**Crystals of space group I4/mmm: computed volume per atom, density and effective electron mass**

We calculated volume per atom, density and effective electron mass for 12 crystals of space group I4/mmm with r2SCAN in VASP, and the results are collected in the table below.

```
crystal        volume per atom (Å³)  density (g/cm³)  electron mass (mₑ)
Mg6ZnO7                        9.32             4.11                 0.5
Mg4ZnO5                        9.35             4.31                 0.4
Ca2GeO4                       11.71             4.39                 0.4
Li2GeN2                       14.45             2.63                 0.5
Ba2SrCaZr4O12                 14.49             5.50                 0.5
SrCu2S2                       17.86             5.19                 0.3
Rb2HgF4                       20.70             5.13                 0.6
RbAgO                         24.40             4.75                 0.6
Sr2Ca2As2O                    25.79             3.87                 0.3
Sr2ZnP2                       29.69             3.38                 0.5
Tl2CdCl4                      30.35             5.18                 0.4
SrSe2                         30.89             4.40                 0.5
```

We could not find any clear link between volume per atom and density in these results. To get density in g/cm³, take the mean atomic mass in u, divide by the volume per atom in Å³, and multiply by 1.6605. For volume per atom, the range runs from 9.32 Å³ for Mg6ZnO7 up to 30.89 Å³ for SrSe2.